### Crystals of space group P3m1 that contain chlorine compared by formation energy, maximum zone-centre phonon frequency without LO shift and minimum optical phonon frequency

The table lists formation energy, maximum zone-centre phonon frequency without LO shift and minimum optical phonon frequency for 9 crystals of space group P3m1 that contain chlorine, all calculated at the PBEsol level with GPAW.

```json
[
  {"crystal": "Au2BrCl", "formation energy (eV/atom)": 0.111, "max. phonon at Γ, no LO shift (cm⁻¹)": 285.3, "min. optical phonon at Γ (cm⁻¹)": -44},
  {"crystal": "Ag2ICl", "formation energy (eV/atom)": -0.356, "max. phonon at Γ, no LO shift (cm⁻¹)": 188.6, "min. optical phonon at Γ (cm⁻¹)": 14},
  {"crystal": "Ag2BrCl", "formation energy (eV/atom)": -0.383, "max. phonon at Γ, no LO shift (cm⁻¹)": 189.8, "min. optical phonon at Γ (cm⁻¹)": 14},
  {"crystal": "CuAgBrCl", "formation energy (eV/atom)": -0.374, "max. phonon at Γ, no LO shift (cm⁻¹)": 242.4, "min. optical phonon at Γ (cm⁻¹)": 24},
  {"crystal": "Cd2AsCl", "formation energy (eV/atom)": -0.331, "max. phonon at Γ, no LO shift (cm⁻¹)": 211.4, "min. optical phonon at Γ (cm⁻¹)": 27},
  {"crystal": "Cu2BrCl", "formation energy (eV/atom)": -0.369, "max. phonon at Γ, no LO shift (cm⁻¹)": 244.8, "min. optical phonon at Γ (cm⁻¹)": 32},
  {"crystal": "Li2ICl", "formation energy (eV/atom)": -1.592, "max. phonon at Γ, no LO shift (cm⁻¹)": 393.5, "min. optical phonon at Γ (cm⁻¹)": 51},
  {"crystal": "Li2BrCl", "formation energy (eV/atom)": -1.757, "max. phonon at Γ, no LO shift (cm⁻¹)": 372.6, "min. optical phonon at Γ (cm⁻¹)": 56},
  {"crystal": "Ca2SbCl", "formation energy (eV/atom)": -1.490, "max. phonon at Γ, no LO shift (cm⁻¹)": 238.0, "min. optical phonon at Γ (cm⁻¹)": 76}
]
```

A higher formation energy tends to come with a lower minimum optical phonon frequency in this set. Cd2AsCl and Ag2BrCl go against this: Cd2AsCl has the higher formation energy (-0.331 eV/atom against -0.383 eV/atom), yet its minimum optical phonon frequency is higher, 27 cm⁻¹ against 14 cm⁻¹. At 0.111 eV/atom, the formation energy of Au2BrCl is the highest in the set, while Li2BrCl sits at the bottom with -1.757 eV/atom. Series with one element replaced by the next heavier one in its group: Cu2BrCl -0.369 eV/atom, Ag2BrCl -0.383 eV/atom, Au2BrCl 0.111 eV/atom. The formation energy rises at some steps and falls at others. Phonon table: frequencies listed as negative are imaginary. An imaginary frequency shows that this form of the structure is not stable.